## Crystals that contain molybdenum: volume per atom, formation energy, maximum zone-centre phonon frequency without LO shift and elastic constant C11

The table below lists volume per atom, formation energy, maximum zone-centre phonon frequency without LO shift and elastic constant C11 for 11 crystals that contain molybdenum, calculated with PET-OMat-S in UPET 0.3.1.

| crystal | structure | volume per atom (Å³) | formation energy (eV/atom) | max. phonon at Γ, no LO shift (cm⁻¹) | C11 (GPa) |
|---|---|---|---|---|---|
| Co3MoSi3Ge | R3 | 12.5 | −0.3448 | 417 | 274.75 |
| WMoN2 | P-3m1 | 10.1 | −0.3832 | 571 | 568.98 |
| AlMo4Se8 | F-43m | 20.8 | −0.6505 | 348 | 123.57 |
| RuMoN2 | R-3m | 9.8 | 0.2697 | 487 | 449.54 |
| AlRu2Mo3 | P4/mmm | 14.9 | −0.0265 | 338 | 397.88 |
| NiMo | R-3m | 13.5 | 0.1893 | 219 | 248.44 |
| NbPt2Mo5 | P-4m2 | 16.0 | −0.1712 | 297 | 394.54 |
| Nb3Mo3CN5 | P4mm | 10.6 | −0.5854 | 631 | 508.61 |
| ScMoC2 | P6_3/mmc | 11.1 | −0.4740 | 645 | 433.52 |
| WMoSi | P3m1 | 15.2 | 0.1769 | 370 | 220.82 |
| TiMo3N4 | Pm-3m | 10.0 | −0.5256 | 404 | 503.37 |

Of all entries, ScMoC2 shows the highest maximum zone-centre phonon frequency without LO shift (645 cm⁻¹) and NiMo the lowest (219 cm⁻¹). Crystals with a larger volume per atom tend to have a lower maximum zone-centre phonon frequency without LO shift, though not in every case. For AlMo4Se8 and NiMo the order is different: AlMo4Se8 has the larger volume per atom (20.8 Å³ versus 13.5 Å³), while its maximum zone-centre phonon frequency without LO shift (348 cm⁻¹) is higher than that of NiMo (219 cm⁻¹). For the 4 entries that contain nitrogen, the mean maximum zone-centre phonon frequency without LO shift is 523 cm⁻¹. The remaining entries give 376 cm⁻¹.